I computed the ionisation energy and minimum direct gap of 6 films that contain chlorine at the r2SCAN+D3(BJ) level with VASP 6.6.1, and the table below summarizes the values. All calculations used structures that had previously been relaxed with r2SCAN.

| crystal | crystal structure | film | ionisation energy (eV) | minimum direct gap (eV) |
|---|---|---|---|---|
| CuCl(110) | zinc blende | 3.8 Å | 4.80 | 1.773 |
| CsTlICl(110) | P4mm | 13.7 Å | 5.18 | 3.450 |
| Li2HCl(11-20) | R-3m | 5.0 Å | 5.33 | 3.988 |
| Na3BrCl2(110) | I4/mmm | 11.4 Å | 6.84 | 5.597 |
| KClO3(010) | P2_1/m | 16.8 Å | 7.00 | 5.744 |
| CaCl2(010) | Pnnm | 13.0 Å | 8.14 | 6.020 |

The order of the crystals by minimum direct gap is identical to their order by ionisation energy. The ionisation energy ranges from 4.80 eV for CuCl(110) to 8.14 eV for CaCl2(010).